**Maximum zone-centre phonon frequency without LO shift, Young's modulus and density across crystals of space group Cm that contain phosphorus**

The table lists the maximum zone-centre phonon frequency without LO shift, Young's modulus and density of 14 crystals of space group Cm that contain phosphorus, calculated with PET-OMat-S in UPET 0.3.1.

```
crystal      max. phonon at Γ, no LO shift (cm⁻¹)  Young's modulus (GPa)  density (g/cm³)
GaSb2AsP2                                   351.3                   27.3              4.3
Al5As2P3                                    423.7                  109.2              2.9
Al3GaIn2P6                                  432.9                  102.5              3.5
Al8SbP7                                     446.7                  106.3              2.6
Al5BP6                                      602.7                  137.8              2.4
Al2Ga4As5P                                  401.0                  100.2              4.4
Al4InAs2P3                                  420.5                  101.1              3.4
In5Sb2AsP2                                  294.5                   62.8              5.1
Al5GaSb4P2                                  362.1                   80.4              3.9
Nb2AsP                                      383.8                  244.7              7.1
AlIn2As2P                                   395.9                   79.2              4.6
Al5In2Sb5P2                                 380.9                   70.6              4.3
Ga2In2BiP3                                  326.7                   67.7              5.3
Al4As2PN                                    619.1                  123.5              3.3
```

Density and maximum zone-centre phonon frequency without LO shift mostly move in opposite directions here. Compare Al2Ga4As5P and Al5GaSb4P2: the density is 4.4 g/cm³ against 3.9 g/cm³, the maximum zone-centre phonon frequency without LO shift 401.0 cm⁻¹ against 362.1 cm⁻¹, so Al2Ga4As5P combines a higher density with a maximum zone-centre phonon frequency without LO shift that is higher. The highest density belongs to Nb2AsP, the lowest to Al5BP6.